## Comparing minimum direct gaps in crystals of three elements

The table below collects the minimum direct gaps for 16 crystals of three elements, computed with PBE in FLEUR. For the structures, we used ones already relaxed with PBEsol, a separate method from the one used here. The mean atomic mass column isn't a calculated result, since it simply follows from the formula.

| crystal | mean atomic mass (u) | minimum direct gap (eV) |
|---|---|---|
| Sc3AlN4 (Pmmm) | 27.2 | 0.3 |
| AlGa2As3 (P3m1) | 65.2 | 0.7 |
| Sc3AlN4 (Cmmm) | 27.2 | 0.3 |
| NbAlO4 (I-4m2) | 30.6 | 1.9 |
| SrZrO3 (Imma) | 45.4 | 3.7 |
| AlGa5N6 (P31m) | 38.3 | 2.3 |
| GaAlN2 (P4/mmm) | 31.2 | 2.3 |
| AlTlSe2 (I4/mcm) | 97.3 | 0.4 |
| CaZnF4 (Cmmm) | 30.2 | 5.1 |
| FePI (Pmn2_1) | 71.2 | 0.7 |
| Mg2SeS (R3m) | 39.9 | 2.7 |
| MgSc2S4 (spinel) | 34.6 | 1.6 |
| Au4SO (P-43m) | 139.3 | 1.1 |
| MgZn3O4 (Pm-3m) | 35.6 | 2.6 |
| Sc2InN3 (P4/mmm) | 41.1 | 0.4 |
| Ca3SbP (Pmm2) | 54.6 | 0.4 |

Similar mean atomic mass doesn't mean similar minimum direct gap, as NbAlO4 (30.6 u) and CaZnF4 (30.2 u) show with a minimum direct gap of 1.9 eV and 5.1 eV respectively. Here the mean atomic mass doesn't say much about the minimum direct gap, and the two don't line up in any clear way. Here's one grouping: 4 crystals that contain scandium, with a mean minimum direct gap of 0.7 eV, and the others, with a mean of 2.0 eV.